### Calculated maximum zone-centre phonon frequency without LO shift and formation energy for crystals that contain lanthanum

Calculated with PBE in VASP, the maximum zone-centre phonon frequency without LO shift and formation energy of 12 crystals that contain lanthanum are collected in the table below.

```
crystal       structure  max. phonon at Γ, no LO shift (cm⁻¹)  formation energy (eV/atom)
LaB6              Pm-3m                                  1257                       −0.56
LaGeNO2            Pmma                                   867                       −1.77
KLaMgMoO6         F-43m                                   809                       −2.52
BaLaTiAlO6        F-43m                                   740                       −3.17
La2ScAlO6        P4/mmm                                   721                       −3.31
La2TiZnO6           R-3                                   682                       −2.98
RbLaSn2O6        P4/mmm                                   678                       −2.09
LaLu2YO6          P-3m1                                   579                       −3.48
LaYO3             P-3m1                                   528                       −3.47
LaLuF6             P2/m                                   444                       −4.08
LaIrGe3            I4mm                                   249                       −0.73
LaSc2       cubic Laves                                   153                        0.27
```

The formation energy does not follow the maximum zone-centre phonon frequency without LO shift in any clear way here. Of all entries, LaB6 reaches the highest maximum zone-centre phonon frequency without LO shift (1257 cm⁻¹) and LaSc2 the lowest (153 cm⁻¹). Whether every one of these crystals can be made is not settled by such calculations. Some are known only on paper.